Computed values of volume per atom and density for crystals that contain nitrogen

The following table gives 16 crystals that contain nitrogen together with their volume per atom and density, as obtained from r2SCAN+SOC calculations run in the unnamed code. Do not mistake the mean atomic mass for a computed property, because it comes straight from the formula of each crystal.

```
crystal              volume per atom (Å³)  density (g/cm³)  mean atomic mass (u)
Ga3BP3N (Cm)                        15.81             4.29                  40.9
ZrHfN (Cmmm)                        15.73             9.98                  94.6
ZrZn4As2N2 (P4/mmm)                 15.37             6.37                  59.0
AlIn3N4 (Pm)                        14.15             6.27                  53.4
ZrTiW2N2 (Amm2)                     13.15            11.25                  89.1
Hf2CN (Pmmn)                        12.03            13.22                  95.7
Ta2NbCN2 (Pm)                       11.66            11.74                  82.5
Ta2RuCN2 (Pm)                       11.46            12.15                  83.8
MgSi2GeN4 (I-4)                     11.40             3.81                  26.1
ScAl3N4 (P-43m)                     11.38             3.32                  22.7
ZrHfMoN3 (P3m1)                     11.37             9.93                  67.9
NbN (WC type)                       10.86             8.17                  53.5
Nb5MoN6 (P-6m2)                     10.55             8.45                  53.7
Ta2NbVN4 (Pmm2)                     10.28            11.34                  70.2
WMo3N4 (P-6m2)                      10.12            10.83                  66.0
MoN (WC type)                       10.07             9.06                  55.0
```

If you compare the volume per atom with the mean atomic mass crystal by crystal, no clear trend appears.